Crystals that contain mercury: volume per atom and formation energy

The table below gives the volume per atom and formation energy of 16 crystals that contain mercury, calculated with PET-OMAD-S+D3(BJ) in UPET.

\begin{tabular}{lrrr}
\hline
crystal & structure & volume per atom (Å³) & formation energy (eV/atom) \\
\hline
Hg5Te3Se2 & I-4m2 & 31.120 & -0.07 \\
Hg4Te2SeS & Aem2 & 29.468 & -0.10 \\
ZnHg2Te3 & Imm2 & 31.021 & -0.13 \\
Zn2CdHg2Te5 & Imm2 & 30.607 & -0.19 \\
Cu2HgSnSe4 & I-42m & 23.283 & -0.19 \\
Zn3Hg2Te5 & I-4m2 & 29.398 & -0.20 \\
Cd2Hg2Te3S & Pm & 30.725 & -0.20 \\
ZnCd3HgTe5 & Cm & 31.728 & -0.23 \\
Zn3CdHg2Te3Se3 & P31m & 27.191 & -0.25 \\
Mg2Cd3Hg3Se8 & P222 & 26.951 & -0.51 \\
ZnHgS2 & P3m1 & 21.409 & -0.52 \\
ZnCd2HgS4 & P3m1 & 22.752 & -0.58 \\
HgAl2Se4 & I-4 & 24.072 & -0.61 \\
ZnBeHgS3 & P3m1 & 18.640 & -0.67 \\
Mg2Cd3Hg3S8 & P222 & 23.625 & -0.71 \\
MgCdHgS3 & P3m1 & 23.454 & -0.79 \\
\hline
\end{tabular}

Of all entries, ZnBeHgS3 shows the smallest volume per atom, 18.640 Å³, while ZnCd3HgTe5 shows the largest, 31.728 Å³. Crystals with a larger volume per atom tend to have a higher formation energy as well. The trend does not hold for ZnCd3HgTe5 and Hg4Te2SeS. Although ZnCd3HgTe5 has a larger volume per atom (31.728 Å³ versus 29.468 Å³), its formation energy is lower, at -0.23 eV/atom compared with -0.10 eV/atom. On average, the volume per atom is 30.157 Å³ for the 8 crystals that contain tellurium, and 23.023 Å³ for the rest. The crystals Cu2HgSnSe4 and Mg2Cd3Hg3S8 have nearly the same volume per atom (23.283 Å³ and 23.625 Å³), but clearly different values of the formation energy: -0.19 eV/atom and -0.71 eV/atom.